# Computed volume per atom and transverse speed of sound for crystals of space group I-4m2

Here we have 11 crystals of space group I-4m2. For each one, the volume per atom and transverse speed of sound were calculated with PET-OMat-S in UPET.

```
crystal	volume per atom (Å³)	transverse speed of sound (km/s)
AlIn2N3	14.05	3.43
TiGa2Ag	16.76	1.65
Ga2InSbN2	18.45	1.69
Zn5TeS4	21.92	2.57
Cd5TeSe4	31.13	1.68
TaSi2BiO8	11.82	3.31
ZrMnCrOs	14.83	2.22
NiPtSi	14.14	1.91
TaFeO4	12.80	2.74
LaEuVPO8	14.60	2.69
Sc5In2N7	15.06	3.24
```

In the table, AlIn2N3 has the highest transverse speed of sound. That value is 3.43 km/s. At the other end sits TiGa2Ag, with 1.65 km/s. Now compare the transverse speed of sound with the volume per atom. Crystals whose transverse speed of sound is higher mostly have a smaller volume per atom. This is a tendency, not a strict rule. Not every pair follows this. For Sc5In2N7, the transverse speed of sound is 3.24 km/s, above the 1.91 km/s of NiPtSi. But the volume per atom of Sc5In2N7 is 15.06 Å³, which is larger than the 14.14 Å³ of NiPtSi. The same thing happens with Zn5TeS4 and TiGa2Ag. Zn5TeS4 has a transverse speed of sound of 2.57 km/s, and TiGa2Ag has 1.65 km/s. That gives Zn5TeS4 the higher transverse speed of sound. But in volume per atom it is 21.92 Å³ against 16.76 Å³, so Zn5TeS4's volume per atom is larger.